### Debye temperature, density of states near the Fermi level and lattice parameter a calculated for crystals with the cubic Laves structure

The values in the table were obtained from PBEsol calculations in GPAW and cover the Debye temperature, density of states near the Fermi level and lattice parameter a of 15 crystals with the cubic Laves structure. No calculation was needed for the mean atomic mass, which followed from the formula.

<table>
<tr><th>crystal</th><th>elastic Debye temperature (K)</th><th>mean atomic mass (u)</th><th>DOS within 0.2 eV of the Fermi level (states/eV per atom)</th><th>a (Å)</th></tr>
<tr><td>Au2Bi</td><td>163</td><td>200.97</td><td>0.229</td><td>7.9714</td></tr>
<tr><td>LaPt2</td><td>269</td><td>176.36</td><td>0.380</td><td>7.7526</td></tr>
<tr><td>BaPt2</td><td>225</td><td>175.83</td><td>0.551</td><td>7.9257</td></tr>
<tr><td>NaAu2</td><td>205</td><td>138.98</td><td>0.232</td><td>7.8407</td></tr>
<tr><td>HfCd2</td><td>263</td><td>134.44</td><td>1.229</td><td>7.8331</td></tr>
<tr><td>ZrCd2</td><td>293</td><td>105.35</td><td>1.336</td><td>7.8709</td></tr>
<tr><td>HfNi2</td><td>386</td><td>98.63</td><td>0.646</td><td>6.8393</td></tr>
<tr><td>ZrMo2</td><td>338</td><td>94.37</td><td>0.558</td><td>7.5282</td></tr>
<tr><td>CaPd2</td><td>306</td><td>84.31</td><td>0.575</td><td>7.6180</td></tr>
<tr><td>HfAl2</td><td>460</td><td>77.48</td><td>0.309</td><td>7.4196</td></tr>
<tr><td>YNi2</td><td>362</td><td>68.76</td><td>0.529</td><td>7.0685</td></tr>
<tr><td>SrCo2</td><td>215</td><td>68.50</td><td>1.503</td><td>7.3413</td></tr>
<tr><td>LaAl2</td><td>372</td><td>64.29</td><td>0.630</td><td>8.0662</td></tr>
<tr><td>TiZn2</td><td>444</td><td>59.54</td><td>0.763</td><td>7.0238</td></tr>
<tr><td>CaAl2</td><td>506</td><td>31.35</td><td>0.470</td><td>7.9504</td></tr>
</table>

CaAl2 gave the highest Debye temperature of all the crystals listed (506 K), and Au2Bi gave the lowest Debye temperature (163 K). Crystals with a higher mean atomic mass mostly had a lower Debye temperature.

The tendency did not hold for HfNi2 and SrCo2. Although the mean atomic mass of HfNi2 was higher (98.63 u, compared with 68.50 u), its Debye temperature came out higher (386 K, compared with 215 K). The tendency was also broken by HfAl2 and LaAl2. At 77.48 u, the mean atomic mass of HfAl2 was higher than the 64.29 u of LaAl2, but the Debye temperature of HfAl2, at 460 K, was higher than the 372 K found for LaAl2.